## Crystals of four elements, calculated effective electron mass and minimum direct gap

The following table contains calculated effective electron mass and minimum direct gap for 11 crystals of four elements. The calculations used RPBE as implemented in GPAW. The crystal structures were relaxed beforehand with PBEsol, a different method from the one used for these values. The column of mean atomic mass depends only on the formula of each crystal, not on the calculations.

| crystal | structure | mean atomic mass (u) | electron mass (mₑ) | minimum direct gap (eV) |
|---|---|---|---|---|
| GePbSeS | Pmn2_1 | 98 | 0.2 | 0.5 |
| MgPb2SeS2 | P-3m1 | 97 | 0.3 | 1.0 |
| Hf3Si2GeN8 | Pm | 55 | 0.4 | 2.1 |
| NbAgSO2 | Ima2 | 53 | 1.7 | 1.1 |
| Sr2GaSbO6 | Fm-3m | 46 | 0.2 | 1.2 |
| Cd2SiGeO6 | R3 | 42 | 0.2 | 2.3 |
| Sr2VGaO6 | Fm-3m | 39 | 1.6 | 1.6 |
| SiGe2SnO8 | P2/m | 35 | 0.3 | 1.8 |
| Sc2AlGaO6 | P-6m2 | 28 | 0.6 | 3.5 |
| LiInH2F2 | R3m | 27 | 0.5 | 3.0 |
| ScAl2B3N6 | P31m | 18 | 0.8 | 3.7 |

The minimum direct gap is largest for ScAl2B3N6, at 3.7 eV, and smallest for GePbSeS, at 0.5 eV. The table shows a tendency for the minimum direct gap and the mean atomic mass to vary in opposite directions. Although Hf3Si2GeN8 has a larger minimum direct gap than Sr2GaSbO6 (2.1 eV and 1.2 eV), its mean atomic mass of 55 u is higher than the 46 u of Sr2GaSbO6. Averaged over the 3 crystals that contain sulfur, the minimum direct gap is 0.9 eV. Over the other crystals it is 2.4 eV.